Calculated effective electron mass and minimum direct gap of crystals of 5 elements

You'll find 11 crystals of 5 elements listed below together with their effective electron mass and minimum direct gap, each calculated with LAK using VASP. For the geometries, I used structures that had been relaxed with r2SCAN beforehand.

```
crystal         structure  electron mass (mₑ)  minimum direct gap (eV)
AlGaIn2Sb2As2          Cm                0.06                      0.6
CsRbSnI5Br           Imm2                0.27                      0.7
SnH5CI3N2            Amm2                0.26                      1.0
SnP2H5CI3            Amm2                0.33                      1.6
PbP2H5CI3            Amm2                0.33                      1.8
Sc2Al3InCd3O12         Cm                0.44                      2.6
BaSrHfTiO6           Pmmm                0.75                      3.1
ZrSi2Ge4SnO16          Cm                0.36                      3.2
LaLuTaNbO8             P2                2.88                      4.3
YScTaNbO8              P2                2.19                      4.5
Mg3Sc2Al3InO12         Cm                0.44                      4.7
```

LaLuTaNbO8 has the largest effective electron mass in the table, at 2.88 mₑ, and AlGaIn2Sb2As2 the smallest, at 0.06 mₑ. Broadly, the larger the effective electron mass, the larger the minimum direct gap, though the rule is not strict. Take LaLuTaNbO8 and Mg3Sc2Al3InO12, which do not fit: the effective electron mass of LaLuTaNbO8 is larger (2.88 mₑ, against 0.44 mₑ for Mg3Sc2Al3InO12), whilst its minimum direct gap is smaller (4.3 eV, against 4.7 eV).